## Table of volume per atom and formation energy for crystals that contain nitrogen

This table gives volume per atom and formation energy for 6 crystals that contain nitrogen. They were computed in the unnamed plane-wave code at the r2SCAN+SOC level.

| crystal | volume per atom (Å³) | formation energy (eV/atom) |
|---|---|---|
| Lu2BiN (P4/nmm) | 21.7 | -1.4323 |
| Nb2V2CN3 (P3m1) | 9.9 | -0.9225 |
| W2MoN3 (I4/mmm) | 10.3 | -0.1070 |
| Ga3BSb3N (Cm) | 21.9 | 0.1225 |
| Zn3GaN (Pm-3m) | 14.1 | 0.3659 |
| B6Sb2PN3 (P31m) | 10.8 | 0.4875 |

No clear connection between the formation energy and the volume per atom appears in these data.